Data brief: distance to the site's neighbours and change in volume per atom of tellurium-doped crystals

Calculated values of distance to the site's neighbours and change in volume per atom are given for 11 tellurium-doped crystals. The calculations used MACE-MPA-0+D3(BJ) in MACE 0.3.16.

| crystal | crystal structure | defect | mean distance to neighbours (Å) | change in volume (%) |
|---|---|---|---|---|
| BiSI | Pnma | Te-doped, cell of 24 atoms | 3.10 | -0.8 |
| BiI | C2/m | Te-doped, cell of 24 atoms | 2.95 | -0.4 |
| ZrSe2 | CdI2 type | Te-doped, cell of 27 atoms | 2.90 | 1.4 |
| CdI2 | P6_3mc | Te-doped, cell of 24 atoms | 2.87 | 0.7 |
| SnSeS | P3m1 | Te-doped, cell of 36 atoms | 2.87 | 1.6 |
| GaIn3Se4 | P3m1 | Te-doped, cell of 32 atoms | 2.80 | 1.0 |
| Ga4SnSb2Se | I-42m | Te-doped, cell of 32 atoms | 2.74 | 0.4 |
| W3MoSe8 | P-6m2 | Te-doped, cell of 36 atoms | 2.70 | 1.0 |
| MoSe2 | P6_3/mmc | Te-doped, cell of 24 atoms | 2.69 | 1.6 |
| HgS | P3_221 | Te-doped, cell of 24 atoms | 2.67 | 3.0 |
| ZnS | P6_3mc | Te-doped, cell of 48 atoms | 2.54 | 1.6 |

Te-doped BiSI has the largest distance to the site's neighbours (3.10 Å), while Te-doped ZnS has the smallest distance to the site's neighbours (2.54 Å). Where the distance to the site's neighbours is larger, the change in volume per atom is mostly smaller.

Te-doped ZrSe2 and Te-doped Ga4SnSb2Se run against this: Te-doped ZrSe2 has the larger distance to the site's neighbours (2.90 Å against 2.74 Å), yet its change in volume per atom is larger, 1.4 % against 0.4 %. Of the entries, 3 contain iodine. Their mean distance to the site's neighbours is 2.97 Å, compared with 2.74 Å for the others.